# Band gap on the k-point mesh and formation energy for a set of crystals of four elements

This table covers 8 crystals of four elements. The columns give band gap on the k-point mesh and formation energy, calculated with PBE+U using VASP 6.6.1. Zero stands for any gap under 0.1 eV.

```
crystal               gap on the k-point mesh (eV)  formation energy (eV/atom)
Eu2Cd2Co12Ni3 (R-3m)                           0.0                       0.134
ZnCr3CdO8 (P6_3mc)                             0.7                      -1.855
Ba3NbCoO7 (Aea2)                               0.5                      -2.831
YFeGeO5 (P1)                                   2.2                      -2.490
MgCoMo2O8 (C2/m)                               2.9                      -2.161
VNiPb2O6 (C2/m)                                0.0                      -1.652
SrLaFe3O7 (Cmm2)                               2.7                      -2.428
Li3NiIrO5 (P-1)                                0.3                      -1.730
```

- Sorting by the formation energy roughly sorts the crystals by the band gap on the k-point mesh in reverse.
- MgCoMo2O8 and Ba3NbCoO7 go against the tendency. The formation energy is higher for MgCoMo2O8, at -2.161 eV/atom against -2.831 eV/atom. Its band gap on the k-point mesh is still larger, at 2.9 eV against 0.5 eV.
- The mean formation energy is -1.083 eV/atom among the 3 crystals that contain nickel. It is -2.353 eV/atom among the others.
- Of all entries, Eu2Cd2Co12Ni3 has the highest formation energy (0.134 eV/atom). Ba3NbCoO7 has the lowest (-2.831 eV/atom).